Table of maximum atomic spin moment, volume per atom and band gap, crystals of space group I4/m that contain oxygen

Calculated values of maximum atomic spin moment, volume per atom and band gap for 8 crystals of space group I4/m that contain oxygen follow. Method: r2SCAN. Program: the unnamed code. The results do not establish that every crystal can be made. Some of them exist only on paper.

<table>
<tr><th>crystal</th><th>max. spin moment of an atom (μB)</th><th>volume per atom (Å³)</th><th>band gap (eV)</th></tr>
<tr><td>VO2</td><td>0.844</td><td>11.89</td><td>0.00</td></tr>
<tr><td>Mg4CuO5</td><td>0.651</td><td>9.30</td><td>0.00</td></tr>
<tr><td>Sr2TiRuO6</td><td>1.123</td><td>11.99</td><td>0.00</td></tr>
<tr><td>Ca2TiRuO6</td><td>1.118</td><td>11.30</td><td>0.00</td></tr>
<tr><td>Sr2RuSnO6</td><td>1.126</td><td>12.79</td><td>0.33</td></tr>
<tr><td>CuPb2TeO6</td><td>0.684</td><td>12.95</td><td>1.03</td></tr>
<tr><td>Sr2NiMoO6</td><td>1.658</td><td>12.11</td><td>1.71</td></tr>
<tr><td>Sr2NiWO6</td><td>1.671</td><td>12.21</td><td>2.29</td></tr>
</table>

Where the band gap is larger, the volume per atom is usually larger too. Sr2NiMoO6 has a larger band gap than Sr2RuSnO6 (1.71 eV against 0.33 eV). Its volume per atom is nevertheless smaller: 12.11 Å³ against 12.79 Å³.